**Density of states near the Fermi level and work function of films that contain tungsten**

Calculated values of density of states near the Fermi level and work function for 10 films that contain tungsten are collected in the table. The calculations used PBEsol in PySCF. The crystal structures were relaxed beforehand with another method, PBE.

| crystal | crystal structure | film | DOS within 0.2 eV of the Fermi level (states/eV per atom) | work function (eV) |
|---|---|---|---|---|
| WMo(100) | Cmmm | 11.1 Å | 0.90 | 4.134 |
| W3Mo(0001) | R-3m | 3.7 Å | 1.02 | 4.144 |
| W3Si4Ge2(010) | Fmm2 | 6.9 Å | 0.69 | 4.482 |
| WMoSi4(010) | Cmmm | 7.9 Å | 0.49 | 4.550 |
| NbW(010) | Cmme | 4.6 Å | 1.18 | 4.824 |
| W2MoSi6(100) | C2/m | 11.8 Å | 0.35 | 4.875 |
| NbWMoSi6(001) | – | 10 Å, Nb at the surface | 0.48 | 4.882 |
| TaWMoSi6(001) | – | 10 Å, Ta at the surface | 0.45 | 4.999 |
| RuReW2(010) | – | 9 Å, Ru at the surface | 1.29 | 5.201 |
| ReW(010) | – | 9 Å, Re at the surface | 1.07 | 5.229 |

Across the table, the density of states near the Fermi level and the work function vary without a clear connection. For the 5 crystals that contain silicon, the mean density of states near the Fermi level comes to 0.49 states/eV per atom. The other crystals give a mean of 1.09 states/eV per atom.